Each of the 16 crystals of three elements in the table has its formation energy and mean nearest-neighbour distance from a calculation with PBE, run in VASP.

```
crystal           structure  formation energy (eV/atom)  mean nearest-neighbour distance (Å)
CoPt3Si8               Cmmm                       -0.45                               2.3967
Ta4NbC5              I4/mmm                       -0.64                               2.2323
Ga3InAs4              P-43m                       -0.30                               2.5240
LuFeTe3    cubic perovskite                        0.00                               2.7878
NbWO5                Pmc2_1                       -2.30                               1.8520
Al5Ni2Cu3            P4/mmm                       -0.37                               2.5360
Ga5P4N                  R3m                       -0.29                               2.2576
GaIn3Sb4                 Cm                       -0.12                               2.7846
Al3GaAu2               Pmmm                       -0.12                               2.6971
WSiO5                    Pm                       -2.17                               1.7461
Ta3VC4                 C2/m                       -0.59                               2.1822
B5P4N                   R3m                       -0.29                               1.8502
Ca3GeN                Pm-3m                       -0.74                               2.6115
Ga6AgAu                R-3m                       -0.01                               2.7084
MgFePd                 Imma                       -0.20                               2.6162
Al3InP4               P-43m                       -0.52                               2.4136
```

Of all entries, LuFeTe3 shows the highest formation energy and NbWO5 the lowest formation energy. The mean nearest-neighbour distance and the formation energy tend to rise together: a larger mean nearest-neighbour distance usually comes with a higher formation energy. Compare Ca3GeN with B5P4N: a larger mean nearest-neighbour distance for Ca3GeN (2.6115 Å against 1.8502 Å) comes with a lower formation energy (-0.74 eV/atom against -0.29 eV/atom). NbWO5 and B5P4N have nearly the same mean nearest-neighbour distance, 1.8520 Å and 1.8502 Å, but clearly different formation energies: -2.30 eV/atom and -0.29 eV/atom.